# Calculated minimum optical phonon frequency, mean nearest-neighbour distance and maximum zone-centre phonon frequency without LO shift for crystals of four elements

Below are 11 crystals of four elements. We calculated their minimum optical phonon frequency, mean nearest-neighbour distance and maximum zone-centre phonon frequency without LO shift with PBE, using VASP.

```
crystal	min. optical phonon at Γ (cm⁻¹)	mean nearest-neighbour distance (Å)	max. phonon at Γ, no LO shift (cm⁻¹)
CuSnPF (P4/mmm)	-42.54	2.264	365.1
SnPbTeS (Pmmn)	-55.88	2.994	160.6
Zn3CdSeS3 (Cm)	51.01	2.394	306.5
BaNaGaF6 (P312)	55.03	2.056	495.8
Sc2AlInN4 (Cm)	145.17	2.173	633.4
AlGaIn2O6 (R3)	134.73	1.976	629.4
Ta2NbCN2 (Amm2)	163.18	2.117	746.1
Ba2MgWO6 (Fm-3m)	112.47	2.162	780.1
NaSrIn3P4 (P-43m)	65.15	2.682	346.5
SrGaGeH (P3m1)	108.91	2.139	1089.2
SrHfMoO6 (F-43m)	-75.55	2.040	895.4
```

As a rule, a higher maximum zone-centre phonon frequency without LO shift comes with a smaller mean nearest-neighbour distance. There may be exceptions. The trend is not strict. For SrGaGeH the maximum zone-centre phonon frequency without LO shift is 1089.2 cm⁻¹, for AlGaIn2O6 it is 629.4 cm⁻¹. So SrGaGeH has the higher maximum zone-centre phonon frequency without LO shift. But the mean nearest-neighbour distance of SrGaGeH (2.139 Å) is larger than that of AlGaIn2O6 (1.976 Å). SnPbTeS has the largest mean nearest-neighbour distance in the table, with 2.994 Å. AlGaIn2O6 has the smallest mean nearest-neighbour distance, with 1.976 Å. Look at the sign of each phonon frequency. The program prints an imaginary frequency as a negative value. Such a value shows that the structure is not stable in this form.